Listed below are 11 crystals of space group R3m with their effective electron mass and mean nearest-neighbour distance. All values were calculated with WC in SIESTA.

| crystal | electron mass (mₑ) | mean nearest-neighbour distance (Å) |
|---|---|---|
| KClO3 | 1.07 | 1.794 |
| RbClO3 | 1.16 | 1.832 |
| CsClO3 | 1.40 | 1.868 |
| TiSnPb2O6 | 0.35 | 2.090 |
| ZnS | 0.18 | 2.340 |
| Al3InP4 | 0.33 | 2.393 |
| AlGa6As3P4 | 0.09 | 2.395 |
| Zn5Se4S | 0.11 | 2.400 |
| MgZn2Cd2S5 | 0.17 | 2.404 |
| Al7Sb2As2P3 | 0.34 | 2.449 |
| Al5Sb4As | 0.11 | 2.615 |

Of all crystals listed, CsClO3 has the largest effective electron mass, at 1.40 mₑ, and AlGa6As3P4 the smallest, at 0.09 mₑ. The effective electron mass and the mean nearest-neighbour distance broadly run in opposite directions: the crystals with a larger effective electron mass mostly have a smaller mean nearest-neighbour distance. An exception is seen with Al7Sb2As2P3 and AlGa6As3P4: Al7Sb2As2P3 has the larger effective electron mass (0.34 mₑ against 0.09 mₑ), yet its mean nearest-neighbour distance (2.449 Å) is larger than that of AlGa6As3P4 (2.395 Å). A mean effective electron mass of 1.21 mₑ is found for the 3 crystals that contain chlorine, compared with 0.21 mₑ for the rest.